The following table gives calculated values of substitution energy, change in volume per atom and maximum atomic spin moment for 7 point defects in crystals that contain sulfur. All values were obtained with r2SCAN+rVV10 in the unnamed plane-wave code.

```
crystal,crystal structure,defect,substitution energy (eV),change in volume (%),max. spin moment of an atom (μB)
BeS,zinc blende,"Ge-doped, cell of 54 atoms",6.061,0.953,0.46
ZrS2,CdI2 type,"Ag-doped, cell of 27 atoms",7.424,-1.431,0.20
SnS2,P6_3mc,"Au-doped, cell of 54 atoms",2.377,-0.443,0.25
Ga2TeS2,I4_1md,"As-doped, cell of 30 atoms",1.316,-0.739,0.45
HgS,zinc blende,"Pd-doped, cell of 32 atoms",1.104,-1.462,0.81
Ge3SnSe3S,Pm,"Ga-doped, cell of 32 atoms",0.059,0.102,0.19
HfS2,CdI2 type,"Ir-doped, cell of 27 atoms",5.394,-2.374,0.33
```

The substitution energy ranges from 0.059 eV for Ga-doped Ge3SnSe3S to 7.424 eV for Ag-doped ZrS2. In these data, knowledge of the substitution energy gives little indication of the change in volume per atom. Only neutral defects are treated here, and their energies are referenced to the pure elements with which atoms are exchanged.